Using CP2K 2026.2 and PBE, I worked out the maximum shift of a host atom and outward shift of the neighbours of 7 palladium vacancies. The results are gathered in the table.

```json
[
  {"crystal": "BaPd2", "crystal structure": "cubic Laves", "defect": "Pd vacancy, cell of 23 atoms", "max. shift of a host atom (Å)": 0.08, "mean outward shift of neighbours (Å)": 0.05},
  {"crystal": "PdPtS4", "crystal structure": "–", "defect": "Pd vacancy, sheet, cell of 35 atoms", "max. shift of a host atom (Å)": 0.63, "mean outward shift of neighbours (Å)": -0.16},
  {"crystal": "CoPdO2", "crystal structure": "R-3m", "defect": "Pd vacancy, cell of 27 atoms", "max. shift of a host atom (Å)": 0.03, "mean outward shift of neighbours (Å)": 0.03},
  {"crystal": "PdAs2", "crystal structure": "Pa-3", "defect": "Pd vacancy, cell of 23 atoms", "max. shift of a host atom (Å)": 0.14, "mean outward shift of neighbours (Å)": -0.12},
  {"crystal": "NiPdGe", "crystal structure": "P4/nmm", "defect": "Pd vacancy, cell of 23 atoms", "max. shift of a host atom (Å)": 0.10, "mean outward shift of neighbours (Å)": -0.02},
  {"crystal": "PdIrGe", "crystal structure": "P4/nmm", "defect": "Pd vacancy, cell of 23 atoms", "max. shift of a host atom (Å)": 0.23, "mean outward shift of neighbours (Å)": -0.23},
  {"crystal": "SrPd2", "crystal structure": "cubic Laves", "defect": "Pd vacancy, cell of 23 atoms", "max. shift of a host atom (Å)": 0.04, "mean outward shift of neighbours (Å)": 0.02}
]
```

As a rule of thumb, the outward shift of the neighbours and the maximum shift of a host atom pull in opposite directions here: where the outward shift of the neighbours is larger, the maximum shift of a host atom tends to be smaller. The Pd vacancy in BaPd2 and the Pd vacancy in CoPdO2 break the pattern. With 0.05 Å, the Pd vacancy in BaPd2 has the larger outward shift of the neighbours (against 0.03 Å for the Pd vacancy in CoPdO2), while its maximum shift of a host atom of 0.08 Å is larger than the 0.03 Å of the Pd vacancy in CoPdO2. If I sort the table by outward shift of the neighbours, the Pd vacancy in BaPd2 comes out on top at 0.05 Å and the Pd vacancy in PdIrGe at the bottom at -0.23 Å.